Films with (10-10) faces: electron affinity and band gap

HSE06@PBE calculations in GPAW 26.7.0 supply the electron affinity and band gap for the 11 films with (10-10) faces of this table. The crystal structures were relaxed with LDA beforehand.

```
crystal          crystal structure                     film  electron affinity (eV)  band gap (eV)
MgS(10-10)                  P6_3mc                    6.9 Å                   2.718          4.194
SiC(10-10)                wurtzite         10.6 Å, H-capped                   1.874          3.696
MgSn2Br6(10-10)              P-31m                   18.2 Å                   3.553          2.642
AlP(10-10)                wurtzite                   10.0 Å                   3.584          2.578
InP(10-10)                wurtzite                    3.6 Å                   3.134          2.530
ZnS(10-10)                  P6_3mc                   10.8 Å                   3.587          2.239
AlAs(10-10)                      –  14 Å, As at the surface                   3.579          2.145
MgCd3O4(10-10)                   –  12 Å, Mg at the surface                   4.676          1.575
SiGe3(10-10)                P6_3mc         10.2 Å, H-capped                   3.294          1.463
B6AsP2N3(10-10)               P31m                   13.0 Å                   3.624          0.679
Ga3As2N(10-10)                   –   10 Å, N at the surface                   4.489          0.606
```

- The largest electron affinity is found for MgCd3O4(10-10) and the smallest for SiC(10-10), with 4.676 eV and 1.874 eV.
- A larger band gap mostly goes with a smaller electron affinity.
- AlP(10-10) runs against this: its band gap is larger than that of SiGe3(10-10) (2.578 eV against 1.463 eV), yet its electron affinity is larger (3.584 eV against 3.294 eV).